The table below lists the bulk modulus, mean nearest-neighbour distance, density and Young's modulus of 6 crystals that contain aluminium, calculated with PBE+D3 in GPAW.

```json
[
  {"crystal": "Al4Se3S (P3m1)", "bulk modulus (GPa)": 30.7, "mean nearest-neighbour distance (Å)": 2.4264, "density (g/cm³)": 3.22, "Young's modulus (GPa)": 44.59},
  {"crystal": "AlSb (wurtzite)", "bulk modulus (GPa)": 53.2, "mean nearest-neighbour distance (Å)": 2.6744, "density (g/cm³)": 4.18, "Young's modulus (GPa)": 74.01},
  {"crystal": "Al2GaAs3 (Imm2)", "bulk modulus (GPa)": 69.4, "mean nearest-neighbour distance (Å)": 2.4699, "density (g/cm³)": 4.14, "Young's modulus (GPa)": 101.11},
  {"crystal": "AlAs (wurtzite)", "bulk modulus (GPa)": 70.9, "mean nearest-neighbour distance (Å)": 2.4668, "density (g/cm³)": 3.65, "Young's modulus (GPa)": 98.39},
  {"crystal": "Al2GaAsP2 (Imm2)", "bulk modulus (GPa)": 79.4, "mean nearest-neighbour distance (Å)": 2.3909, "density (g/cm³)": 3.35, "Young's modulus (GPa)": 113.47},
  {"crystal": "Al2GaP3 (Imm2)", "bulk modulus (GPa)": 84.6, "mean nearest-neighbour distance (Å)": 2.3742, "density (g/cm³)": 2.89, "Young's modulus (GPa)": 120.06}
]
```

Crystals with a higher Young's modulus mostly have a higher bulk modulus as well. One pair that goes against it is Al2GaAs3 (Young's modulus 101.11 GPa, bulk modulus 69.4 GPa) and AlAs (Young's modulus 98.39 GPa, bulk modulus 70.9 GPa). Al2GaAs3 has the higher Young's modulus, yet its bulk modulus is lower. The highest Young's modulus in the table belongs to Al2GaP3 (120.06 GPa), the lowest to Al4Se3S (44.59 GPa). Take the 3 crystals that contain gallium. Their mean Young's modulus is 111.55 GPa, against 72.33 GPa for the others.